Calculated bulk modulus and electronic permittivity for crystals of space group R-3m

For 7 crystals of space group R-3m, the bulk modulus and electronic permittivity were calculated with PBEsol in VASP 6.6.1. The results are given below.

```
crystal     bulk modulus (GPa)  electronic relative permittivity
Cs2BrCl                   13.6                              2.58
Li2HCl                    32.9                              3.52
ScZn2Al3O8               186.5                              3.79
SrCaO2                   103.0                              3.89
NaLuS2                    51.6                              5.51
AlCuSe2                   65.5                              7.92
MgZrN2                   188.5                              8.82
```

The bulk modulus ranges from 13.6 GPa for Cs2BrCl to 188.5 GPa for MgZrN2. Ranked by bulk modulus, the crystals largely follow the same ranking in electronic permittivity, but the match is not exact. The tendency does not hold for ScZn2Al3O8 and NaLuS2. Although ScZn2Al3O8 has a higher bulk modulus (186.5 GPa against 51.6 GPa), its electronic permittivity is lower (3.79 against 5.51).